Band gap and formation energy computed for crystals of space group C2/c

For 17 crystals of space group C2/c, band gap and formation energy were calculated with PBE using VASP. The results are given below. Mean atomic mass is listed for reference. It is determined by the formula and not by the calculations.

| crystal | band gap (eV) | formation energy (eV/atom) | mean atomic mass (u) |
|---|---|---|---|
| SiGe | 0.56 | 0.0140 | 50.36 |
| Ru2Mo | 0.00 | -0.0015 | 99.36 |
| Y3InN4 | 1.24 | -1.2172 | 54.70 |
| CsFeTe2 | 0.33 | -0.5224 | 110.99 |
| CO2 | 6.89 | -0.7658 | 14.67 |
| SrNiSi2O6 | 1.49 | -2.4533 | 29.85 |
| Sc2GaN3 | 0.98 | -1.2201 | 33.61 |
| CsGaTe2 | 1.45 | -0.7383 | 114.46 |
| Si2Ge | 0.41 | 0.0245 | 42.93 |
| HfTaVC3 | 0.00 | -0.6611 | 74.40 |
| ScTaO4 | 3.75 | -3.1402 | 48.32 |
| TaNbW2 | 0.00 | -0.0584 | 160.38 |
| NiH2SO5 | 1.34 | -1.1414 | 19.20 |
| V2O5 | 1.30 | -2.2346 | 25.98 |
| CaGa4O7 | 2.52 | -2.0913 | 35.91 |
| AgBiO2 | 1.16 | -0.7150 | 87.21 |
| Cs4SnO4 | 2.31 | -1.4667 | 79.37 |

On the whole, formation energy decreases as band gap increases. Entries with a larger band gap mostly show a lower formation energy. The tendency does not hold for CO2 compared with V2O5. Although the band gap of CO2 is larger (6.89 eV against 1.30 eV), its formation energy, -0.7658 eV/atom, is higher than the -2.2346 eV/atom of V2O5. Formation energy ranges from -3.1402 eV/atom for ScTaO4 to 0.0245 eV/atom for Si2Ge. Band gaps calculated with PBE are usually smaller than measured ones.